# A table of mean nearest-neighbour distance, band gap and maximum zone-centre phonon frequency without LO shift for crystals that contain sulfur

We calculated the mean nearest-neighbour distance, band gap and maximum zone-centre phonon frequency without LO shift of 9 crystals that contain sulfur with r2SCAN in VASP and list the results below.

| crystal | mean nearest-neighbour distance (Å) | band gap (eV) | max. phonon at Γ, no LO shift (cm⁻¹) |
|---|---|---|---|
| Mg5Se4S (Immm) | 2.6805 | 2.469 | 320 |
| InAsS4 (I-4) | 2.2279 | 2.273 | 411 |
| La2Se2S (P-6m2) | 2.9163 | 1.542 | 313 |
| Cr2CdS4 (spinel) | 2.4346 | 1.285 | 388 |
| Ga2Cu2TeS3 (C2) | 2.3378 | 0.977 | 337 |
| Zr2SN2 (P-3m1) | 2.2754 | 0.898 | 590 |
| Cu3AsS4 (P-43m) | 2.2643 | 0.000 | 325 |
| Sn4Se3S (Pm-3m) | 2.9753 | 0.000 | 92 |
| InCdSbS (R3m) | 2.6285 | 0.000 | 268 |

The lowest maximum zone-centre phonon frequency without LO shift, 92 cm⁻¹, belongs to Sn4Se3S, and the highest, 590 cm⁻¹, to Zr2SN2. The maximum zone-centre phonon frequency without LO shift broadly decreases as the mean nearest-neighbour distance increases across the table. One departure from this trend concerns Cr2CdS4 and Cu3AsS4. Although the mean nearest-neighbour distance of Cr2CdS4 is larger (2.4346 Å versus 2.2643 Å), its maximum zone-centre phonon frequency without LO shift is higher (388 cm⁻¹ versus 325 cm⁻¹).